In Quantum ESPRESSO, we ran PBE+D3(BJ) calculations on 11 crystals that contain sulfur. The table holds the resulting volume per atom, minimum direct gap and density.

```
crystal,structure,volume per atom (Å³),minimum direct gap (eV),density (g/cm³)
GaCuS2,I-42d,18.40,0.848,4.452
Se2S,C2,23.79,1.010,4.420
GaInSeS,Cm,23.07,1.430,5.318
AuSO3,P2_1/m,14.02,0.391,6.564
SnSeS,P6_3mc,24.18,0.899,5.260
Na4SrS2F2,P4/mmm,25.46,1.813,2.041
CdS,wurtzite,25.19,1.155,4.763
Li2S,antifluorite,14.39,4.624,1.766
BeGeS3,R3m,18.60,1.133,3.175
MgZnCdS3,P3m1,22.22,1.776,3.715
K2S,antifluorite,32.85,2.681,1.858
```

- On the whole, the density falls as the minimum direct gap rises: where the minimum direct gap is larger, the density is mostly lower.
- GaInSeS and GaCuS2 go against this tendency. The minimum direct gap is 1.430 eV for GaInSeS and 0.848 eV for GaCuS2, so it is larger for GaInSeS, but the density of GaInSeS is higher: 5.318 g/cm³ compared with 4.452 g/cm³.
- Of all crystals in the table, Li2S has the largest minimum direct gap (4.624 eV), and AuSO3 has the smallest minimum direct gap (0.391 eV).